### Calculated values: net spin moment per atom and mean nearest-neighbour distance of single layers that contain tellurium

Listed here are 6 single layers that contain tellurium together with their net spin moment per atom and mean nearest-neighbour distance. All values were obtained from PBE calculations carried out in SIESTA 5.4.2.

\begin{tabular}{lrr}
\hline
crystal & net moment per atom (μB) & mean nearest-neighbour distance (Å) \\
\hline
Mn2TeSe & 0.77 & 2.461 \\
MnBi2Te4 & 0.71 & 3.018 \\
CrGeTe3 & 0.60 & 2.643 \\
HfVTe4 & 0.25 & 2.811 \\
VWTeSe3 & 0.13 & 2.583 \\
VAlTe4 & 0.00 & 2.770 \\
\hline
\end{tabular}

Values of the mean nearest-neighbour distance extend from 3.018 Å in the case of MnBi2Te4 to 2.461 Å in the case of Mn2TeSe. No clear relation between the mean nearest-neighbour distance and the net spin moment per atom is apparent in this table.